For 12 crystals of space group R32, band gap on the k-point mesh, net spin moment per atom and formation energy were calculated with PBE+U in VASP, and the table gives the results. A gap below 0.1 eV counts as zero. Mean atomic masses come from the formulas, not from the calculations.

| crystal | mean atomic mass (u) | gap on the k-point mesh (eV) | net moment per atom (μB) | formation energy (eV/atom) |
|---|---|---|---|---|
| NaV3S2O14 | 23.20 | 1.93 | 0.0 | −2.084 |
| YCo3B4O12 | 25.05 | 1.98 | 0.0 | −2.367 |
| Gd2Al15Ga3Pd6 | 60.27 | 0.00 | 0.0 | −0.602 |
| BaCr2Fe2O7 | 38.75 | 1.99 | 0.0 | −1.946 |
| LaV3B4O12 | 26.35 | 1.75 | 0.1 | −2.902 |
| Ca6CrCo3O12 | 30.06 | 1.51 | 0.1 | −2.518 |
| Sr7MnIr2O12 | 56.58 | 0.00 | 0.1 | −2.555 |
| Sr7FeIr2O12 | 56.62 | 0.00 | 0.2 | −2.498 |
| Ca6FeCo3O12 | 30.23 | 1.64 | 0.2 | −2.457 |
| Sr6FeNi3O12 | 43.17 | 0.00 | 0.3 | −2.265 |
| LuCr3B4O12 | 28.31 | 3.14 | 0.5 | −2.838 |
| LaMn2PbO6 | 55.20 | 0.00 | 0.7 | −2.342 |

Split by whether they contain strontium, the crystals give mean band gaps on the k-point mesh of 0.00 eV for the 3 that do and 1.55 eV for the others. As a rule, though not in every case, the crystals with a larger band gap on the k-point mesh have a lower mean atomic mass. The tendency fails for BaCr2Fe2O7 and LaV3B4O12: band gap on the k-point mesh 1.99 eV against 1.75 eV, mean atomic mass 38.75 u against 26.35 u. The crystal with the larger band gap on the k-point mesh, BaCr2Fe2O7, has the higher mean atomic mass. Mean atomic mass values of 28.31 u for LuCr3B4O12 and 23.20 u for NaV3S2O14 give another exception: the mean atomic mass of LuCr3B4O12 is higher, although its band gap on the k-point mesh is larger (3.14 eV against 1.93 eV).